The table lists band gap and elastic constant C13 for 8 crystals of space group R3m that contain phosphorus, all calculated with PBEsol in VASP.

| crystal | band gap (eV) | C13 (GPa) |
|---|---|---|
| ScGaAsP | 0.7 | 48.19 |
| AlGa4AsP4 | 1.2 | 39.75 |
| Al5Sb3P2 | 0.3 | 34.47 |
| TlSiP | 0.0 | 33.30 |
| AlInSbP | 0.0 | 32.59 |
| In7Sb2As4P | 0.0 | 30.73 |
| Ga5Sb3P2 | 0.0 | 29.99 |
| In5Sb3P2 | 0.0 | 28.62 |

- ScGaAsP has the highest elastic constant C13, at 48.19 GPa. In5Sb3P2 has the lowest, at 28.62 GPa.
- On the whole, crystals with a higher elastic constant C13 also have a larger band gap, though not without exception.
- The trend fails for ScGaAsP and AlGa4AsP4. Although the elastic constant C13 of ScGaAsP is higher (48.19 GPa, against 39.75 GPa), its band gap is smaller, at 0.7 eV against 1.2 eV.
- In the series Al5Sb3P2 34.47 GPa, Ga5Sb3P2 29.99 GPa, In5Sb3P2 28.62 GPa, where a single element is exchanged down its group, each step reduces the elastic constant C13.
- For the 5 entries that contain antimony, the mean elastic constant C13 comes to 31.28 GPa, against 40.41 GPa for the others.